## Worked example with crystals of two elements and their volume per atom and density

For this exercise we took 16 crystals of two elements and calculated their volume per atom and density with r2SCAN, using VASP. The results are in the table. We did not calculate the mean atomic mass. It came straight from the formula of each crystal.

| crystal | structure | mean atomic mass (u) | volume per atom (Å³) | density (g/cm³) |
|---|---|---|---|---|
| PdMo | R-3m | 101.19 | 15.1 | 11.11 |
| HgS | rock salt | 116.33 | 21.1 | 9.15 |
| SrTl2 | P6_3/mmc | 165.46 | 31.6 | 8.71 |
| PbS | R3m | 119.63 | 26.7 | 7.44 |
| Zr3O | P6_3/mmc | 72.42 | 17.9 | 6.73 |
| In3Se | Cu3Au type | 105.86 | 26.7 | 6.57 |
| NiSi | Pmmn | 43.39 | 11.3 | 6.37 |
| NiSi | P4/nmm | 43.39 | 11.3 | 6.36 |
| AlNi | Cmmm | 42.84 | 11.7 | 6.06 |
| MoS2 | I4_1/amd | 53.36 | 17.6 | 5.03 |
| InSe | P-6m2 | 96.90 | 32.0 | 5.03 |
| SiO2 | Pbcn | 20.03 | 7.7 | 4.35 |
| TiAl | WC type | 37.42 | 16.5 | 3.76 |
| SiC | CsCl type | 20.05 | 9.0 | 3.70 |
| SiO2 | P4_12_12 | 20.03 | 14.1 | 2.36 |
| LiCl | rock salt | 21.20 | 16.5 | 2.14 |

- The mean atomic mass and the volume per atom tended to move together. Crystals whose mean atomic mass was higher mostly had a volume per atom that was larger.
- The trend did not hold for every pair. NiSi (Pmmn) had the higher mean atomic mass (43.39 u against 21.20 u), yet its volume per atom (11.3 Å³) was smaller than that of LiCl (16.5 Å³).
- Likewise, PdMo had a higher mean atomic mass than MoS2 (101.19 u versus 53.36 u). Its volume per atom, however, was smaller: we obtained 15.1 Å³ for PdMo and 17.6 Å³ for MoS2.
- The volume per atom was largest for InSe at 32.0 Å³ and smallest for SiO2 (Pbcn) at 7.7 Å³.
- We split the table into two groups. The 5 crystals that contain silicon had a mean volume per atom of 10.7 Å³, and the rest had a mean of 21.2 Å³.